### Crystals of three elements: minimum direct gaps

The following table collects minimum direct gaps for 10 crystals of three elements. These are calculated values, obtained with G0W0@HSE06 using VASP. These calculations start from structures that had been relaxed with PBEsol, not with the method used for the values themselves. The column with the mean atomic mass is not calculated. Its values follow from the formula of each crystal.

```
crystal,minimum direct gap (eV),mean atomic mass (u)
AgBiTe2 (R3m),1.18,143.0
CsMnSb (P4/nmm),1.34,103.2
MgGeAs2 (I-42d),1.88,61.7
CsNa2Sb (Heusler),2.01,75.2
B4AsP3 (I-42m),2.24,26.4
ZnCd3S4 (P-43m),2.72,66.4
CrBiO3 (R3c),3.88,61.8
MgZnS2 (P-4m2),4.64,38.5
ScCrO3 (R3c),5.28,29.0
NbGaF8 (Cmmm),8.17,31.5
```

The minimum direct gap of NbGaF8, 8.17 eV, is the largest in the table, while that of AgBiTe2, 1.18 eV, is the smallest. There is a tendency in the table for the mean atomic mass to be lower where the minimum direct gap is larger. The tendency is not without exceptions. Compare MgZnS2 with B4AsP3: the minimum direct gap of MgZnS2, 4.64 eV, is larger than the 2.24 eV of B4AsP3, and yet the mean atomic mass of MgZnS2, 38.5 u, is higher than that of B4AsP3, 26.4 u. A further exception is ZnCd3S4 compared with MgGeAs2: its minimum direct gap is larger (2.72 eV against 1.88 eV), yet its mean atomic mass is higher (66.4 u against 61.7 u).